Calculated ionisation energy, electron affinity and band gap for sheets that contain selenium

The table lists ionisation energy, electron affinity and band gap for 7 sheets that contain selenium. All values were calculated with PBEsol+D3 in PySCF 2.15.1. Before these calculations, each structure was relaxed with PBE+D3(BJ).

```
crystal	form	ionisation energy (eV)	electron affinity (eV)	band gap (eV)
InSe	2 layers	5.6	4.63	0.99
In3Se2S	single layer	6.2	4.57	1.62
Sb2TeSe2	3 layers	5.0	4.71	0.31
BiSb3Te2Se4	2 layers	5.2	4.73	0.45
As2Se3	3 layers	5.0	4.33	0.65
In2SeS	single layer	5.7	3.84	1.82
Sb2Te2Se	2 layers	4.8	4.46	0.36
```

Crystals with a higher ionisation energy tend to have a larger band gap. One exception is In3Se2S. Its ionisation energy is higher than that of In2SeS, 6.2 eV against 5.7 eV. Yet its band gap is smaller, 1.62 eV against 1.82 eV. Split the table. The 3 crystals that contain indium average 1.48 eV in band gap, the remaining ones 0.44 eV. The band gap ranges from 0.31 eV for Sb2TeSe2 to 1.82 eV for In2SeS.